Crystals that contain sulfur: minimum direct gaps

Below are minimum direct gaps of 15 crystals that contain sulfur. We calculated them with VASP 6.6.1 at the G0W0@r2SCAN level. All calculations start from structures relaxed with r2SCAN. The mean atomic mass is not a calculated result. It follows from the formula.

| crystal | minimum direct gap (eV) | mean atomic mass (u) |
|---|---|---|
| Li4SiGeS6 (P1) | 4.8 | 26.74 |
| MgS (P4_2/mnm) | 5.4 | 28.18 |
| LiYS2 (I-42d) | 5.0 | 39.99 |
| LiInS2 (I-42d) | 3.8 | 46.47 |
| ZnS (P6_3mc) | 3.6 | 48.72 |
| NaInS2 (I-42d) | 3.6 | 50.48 |
| CaWS4 (I4_1/a) | 2.2 | 58.69 |
| CuSbS2 (Pnma) | 1.2 | 62.36 |
| Ag6AsPS8 (Pm) | 1.8 | 63.10 |
| Zn3HgS4 (P3m1) | 1.9 | 65.62 |
| GaInAg2S4 (I-42m) | 1.5 | 66.07 |
| GaAg2BiS4 (I-42m) | 1.8 | 77.84 |
| Ag2S (Cmcm) | 1.9 | 82.60 |
| CdHgSeS (Pmm2) | 0.7 | 106.01 |
| IrSbS (P2_13) | 2.1 | 115.35 |

The mean atomic mass and the minimum direct gap tend to move in opposite directions. IrSbS breaks the pattern when set beside CuSbS2. Its mean atomic mass is higher (115.35 u against 62.36 u). Its minimum direct gap, however, is larger (2.1 eV against 1.2 eV).